Scope: 12 crystals that contain oxygen. Quantities: volume per atom and band gap. All were calculated with PBEsol in the unnamed code. These calculations do not show whether all of these crystals can be made. Some exist only on paper.

| crystal | structure | volume per atom (Å³) | band gap (eV) |
|---|---|---|---|
| BiFeO3 | R3m | 11.7 | 0.0 |
| SrMgOsO4 | I4mm | 12.5 | 0.0 |
| LiOsSn2O6 | Fm-3m | 11.7 | 0.0 |
| Sr3ZrTiRuO9 | P3m1 | 12.5 | 0.0 |
| TiNbGe2O8 | C222 | 11.5 | 0.0 |
| MgZnCd3O5 | Cm | 14.2 | 0.2 |
| Sr3CdO4 | Pm-3m | 15.8 | 0.6 |
| Y4S5O | P2_12_12 | 21.7 | 2.2 |
| ScTaPb2O6 | Fm-3m | 13.3 | 2.5 |
| SrLaAlO4 | I4mm | 12.5 | 3.0 |
| TiGeO4 | P6_3 | 21.4 | 4.3 |
| HfSi2O6 | C2 | 15.5 | 5.1 |

The trend is positive. Crystals whose volume per atom is larger usually show a larger band gap. Compare MgZnCd3O5 and SrLaAlO4. Volume per atom: 14.2 Å³ and 12.5 Å³. Band gap: 0.2 eV and 3.0 eV. So MgZnCd3O5 has the larger volume per atom but the smaller band gap. The same kind of exception occurs for Y4S5O and HfSi2O6. Y4S5O has the larger volume per atom, 21.7 Å³ compared with 15.5 Å³. Its band gap, however, is smaller, 2.2 eV compared with 5.1 eV.